# Mean nearest-neighbour distance and maximum zone-centre phonon frequency without LO shift of crystals of space group I-42m

For 9 crystals of space group I-42m, we calculated the mean nearest-neighbour distance and maximum zone-centre phonon frequency without LO shift with SevenNet-l3i5, using SevenNet. The results are collected in the table below.

\begin{tabular}{lrr}
\hline
crystal & mean nearest-neighbour distance (Å) & max. phonon at Γ, no LO shift (cm⁻¹) \\
\hline
SrFePb2S6 & 2.508 & 535.29 \\
Hf3NbS8 & 2.483 & 379.12 \\
RbScRu2O6 & 2.084 & 629.82 \\
KScRu2O6 & 2.070 & 654.30 \\
NaScRu2O6 & 2.047 & 698.24 \\
Hf3NbO8 & 2.035 & 678.19 \\
LiScRu2O6 & 2.027 & 753.77 \\
SrNbAl2O6 & 1.994 & 707.69 \\
YTiAl2O6 & 1.947 & 786.94 \\
\hline
\end{tabular}

Of all entries, YTiAl2O6 has the highest maximum zone-centre phonon frequency without LO shift (786.94 cm⁻¹), while Hf3NbS8 has the lowest (379.12 cm⁻¹). In most cases, the crystal with the higher maximum zone-centre phonon frequency without LO shift has the smaller mean nearest-neighbour distance. An example that does not fit is SrFePb2S6, whose maximum zone-centre phonon frequency without LO shift (535.29 cm⁻¹) is higher than that of Hf3NbS8 (379.12 cm⁻¹), although its mean nearest-neighbour distance (2.508 Å) is larger than that of Hf3NbS8 (2.483 Å). For LiScRu2O6 753.77 cm⁻¹, NaScRu2O6 698.24 cm⁻¹, KScRu2O6 654.30 cm⁻¹, RbScRu2O6 629.82 cm⁻¹, where one element moves down a group, the maximum zone-centre phonon frequency without LO shift falls at every step. Not every crystal here is known to be makeable. Calculations of this kind cannot show that, and some of these crystals exist only on paper.